## Table of volume per atom and band gap for crystals that contain oxygen

This entry gives the calculated volume per atom and band gap for 8 crystals that contain oxygen, obtained with LDA in CP2K 2026.2.

```
crystal  structure  volume per atom (Å³)  band gap (eV)
Zr2CO         Imma                 11.98          0.000
LaAlO3        P3m1                 12.78          2.424
GeSnO2      P4/nmm                 14.90          0.549
Zr2GeO3      P-6m2                 12.89          0.000
Cd3SO6      P2_1/m                 12.55          0.174
MgCoO2        P3m1                 11.27          0.000
AlAgO2      P4/mmm                 11.60          0.000
RbLaO2        R-3m                 18.89          3.109
```

The volume per atom hardly differs between LaAlO3 and Cd3SO6, at 12.78 Å³ and 12.55 Å³, while the band gap differs clearly, at 2.424 eV and 0.174 eV. As a rule, the band gap is larger where the volume per atom is larger, with some exceptions. Zr2GeO3 runs against this trend. Its volume per atom is larger than that of Cd3SO6 (12.89 Å³ against 12.55 Å³), yet its band gap is smaller (0.000 eV against 0.174 eV).